Table of lattice parameter a and density for crystals with the rock-salt structure

For 10 crystals with the rock-salt structure, we calculated the lattice parameter a and density with CHGNet 0.3.0, running the chgnet package. Here is what came out. We did not calculate the mean atomic mass. It is simply worked out from the formula.

```
crystal,a (Å),density (g/cm³),mean atomic mass (u)
NaF,4.702,2.682,20.99
SnS,5.852,4.996,75.38
InP,5.537,5.705,72.90
MgS,5.227,2.621,28.18
RbBr,7.061,3.120,82.69
NbN,4.451,8.053,53.46
GdP,5.714,6.702,94.11
CdSe,5.789,6.552,95.69
SrO,5.205,4.882,51.81
SrS,6.068,3.558,59.84
```

At the top end of the lattice parameter a column is RbBr (7.061 Å), and at the bottom end is NbN (4.451 Å). On the whole, the lattice parameter a follows the mean atomic mass upward, although some crystals may not fit the trend. GdP and SrS go against this. The mean atomic mass of GdP is higher (94.11 u versus 59.84 u), but its lattice parameter a, 5.714 Å, is smaller than the 6.068 Å of SrS.